# Debye temperature, Young's modulus and maximum zone-centre phonon frequency without LO shift calculated for crystals that contain platinum

What follows is a table of 8 crystals that contain platinum. The Debye temperature, Young's modulus and maximum zone-centre phonon frequency without LO shift given for each were calculated in UPET with PET-OMat-S.

```
crystal    structure  elastic Debye temperature (K)  Young's modulus (GPa)  max. phonon at Γ, no LO shift (cm⁻¹)
VPd2PtSi4         Pm                          362.9                    152                                   387
AlCuPt          Imma                          301.4                    141                                   381
NiPtSiGe      Pmc2_1                          325.4                    153                                   370
MnFeNi5Pt       Pmmm                          429.8                    234                                   279
PtRu4          P-3m1                          387.8                    295                                   261
MnFePt6       P4/mmm                          282.9                    206                                   200
PdPtTe2        P-3m1                          160.3                     52                                   153
GdYPt2Sn2        R3m                          155.7                     50                                   150
```

The Young's modulus spans a range from 50 GPa for GdYPt2Sn2 up to 295 GPa for PtRu4. The Young's modulus tends to follow the Debye temperature. Crystals whose Debye temperature is higher mostly show a higher Young's modulus, though not in every case. VPd2PtSi4 is an exception: its Debye temperature is higher than that of MnFePt6 (362.9 K against 282.9 K), yet its Young's modulus is lower, 152 GPa against 206 GPa.